### Minimum optical phonon frequency, transverse speed of sound and shear modulus of elemental crystals

This entry collects minimum optical phonon frequency, transverse speed of sound and shear modulus of 17 elemental crystals. We calculated everything with PBEsol, using VASP.

```
crystal        min. optical phonon at Γ (cm⁻¹)  transverse speed of sound (km/s)  shear modulus (GPa)
Ti (P6/mmm)                             138.11                             3.643                 64.4
Hf (hcp)                                 79.74                             2.020                 56.2
Au (hcp)                                 39.26                             1.250                 30.1
Se (P3_221)                             126.96                             1.898                 19.6
Ge (Cmcm)                                32.78                             2.774                 37.8
Ir (R-3m)                               102.50                             2.913                191.8
Sn (Cmcm)                                17.18                             1.841                 17.8
Si (Ia-3)                               149.06                             4.836                 60.5
Zr (P6/mmm)                              67.63                             2.587                 45.6
Mg (P6_3/mmc)                            88.45                             3.255                 18.9
S (P3_221)                              109.53                             1.782                  6.8
Cu (R-3m)                               100.33                             2.507                 58.4
Rh (R-3m)                               123.13                             3.318                139.1
P (R-3m)                                253.60                             4.432                 66.9
Te (P3_121)                              80.25                             1.885                 23.5
La (P6_3/mmc)                            31.79                             1.679                 19.1
Te (P3_221)                              80.22                             1.887                 23.6
```

Ir comes out with the highest shear modulus, 191.8 GPa. The lowest shear modulus belongs to S, at 6.8 GPa. In most cases the crystal with the higher shear modulus also has the higher transverse speed of sound. Compare Hf with Mg: shear modulus is 56.2 GPa and 18.9 GPa, transverse speed of sound is 2.020 km/s and 3.255 km/s. So Hf has the higher shear modulus but the lower transverse speed of sound. Ir also goes against the trend when compared with Si. It has the higher shear modulus, 191.8 GPa to 60.5 GPa, and still its transverse speed of sound of 2.913 km/s is lower than the 4.836 km/s found for Si. Mg and La sit side by side in shear modulus, at 18.9 GPa and 19.1 GPa, but come apart in transverse speed of sound, at 3.255 km/s and 1.679 km/s.